## Films with (10-10) faces, mean nearest-neighbour distance and work function

This entry collects mean nearest-neighbour distance and work function of 12 films with (10-10) faces. We calculated everything with r2SCAN+rVV10, using the unnamed plane-wave code.

```
crystal             crystal structure                     film  mean nearest-neighbour distance (Å)  work function (eV)
Ba4CdHgSn2(10-10)                R-3m                    5.2 Å                               3.3482                2.31
Ca3Ag3SbAs2(10-10)              P-62m                   12.5 Å                               2.7854                2.33
Y(10-10)                          hcp                   15.6 Å                               3.5006                3.46
NbN(10-10)                  NiAs type                   10.3 Å                               2.1669                3.90
MgGa3Ni4(10-10)                  R-3m                    3.6 Å                               2.3620                4.00
Cu3Sn2Bi(10-10)                     –  11 Å, Bi at the surface                               2.5597                4.31
AlCu3Sn2(10-10)                     –  11 Å, Al at the surface                               2.5159                4.35
Ni2Cu7(10-10)                   P-31m                   15.0 Å                               2.4486                4.44
AlNi(10-10)                      R-3m                    7.1 Å                               2.3547                4.45
CoRe3(10-10)                 P6_3/mmc                    4.6 Å                               2.5348                4.81
SiGe2Pb3C6(10-10)                P31m                   15.6 Å                               1.9901                4.89
CoS(10-10)                  NiAs type                    8.6 Å                               2.2334                5.34
```

There is a general tendency for a larger work function to come with a smaller mean nearest-neighbour distance. CoRe3(10-10) and NbN(10-10) don't fit this. The work function of CoRe3(10-10) is larger (4.81 eV vs. 3.90 eV), but its mean nearest-neighbour distance of 2.5348 Å is larger than the 2.1669 Å of NbN(10-10). Y(10-10) comes out with the largest mean nearest-neighbour distance, 3.5006 Å. The smallest mean nearest-neighbour distance belongs to SiGe2Pb3C6(10-10), at 1.9901 Å.